### Band gap and volume per atom of crystals that contain oxygen

The following values of the band gap and volume per atom refer to 15 crystals that contain oxygen and were obtained from PBEsol calculations performed with VASP.

```
crystal        structure  band gap (eV)  volume per atom (Å³)
HfV3O8                Cm            0.0                  11.9
Na2PdGeO4          P-3m1            0.0                  13.8
PbSb2O6               R3            0.9                  14.7
Ba3Nb2SnO9      P6_3/mmc            1.8                  16.0
CaTiSnPbO6         F-43m            3.0                  12.5
Sr3NbGaO7           I4mm            0.5                  13.4
YZnFeO4              R3m            0.0                  12.2
Na3LiCr2O8          Amm2            2.7                  13.2
HfGe3O8             C2/m            2.0                  10.1
HgGeO3               R32            0.0                  11.8
Cu2AuSbO4           P2/m            0.0                  13.1
Ba2Ca2MgPd3O8     P4/mmm            0.0                  15.6
TiNbV2O8            Cmmm            0.0                  10.4
Zn5CdO6               R3            0.4                  12.5
Na2CaZrO4            P-1            4.2                  12.9
```

No consistent relation between the band gap and the volume per atom can be seen in these data. The 3 crystals that contain calcium have a mean band gap of 2.4 eV, against 0.7 eV for the remaining entries.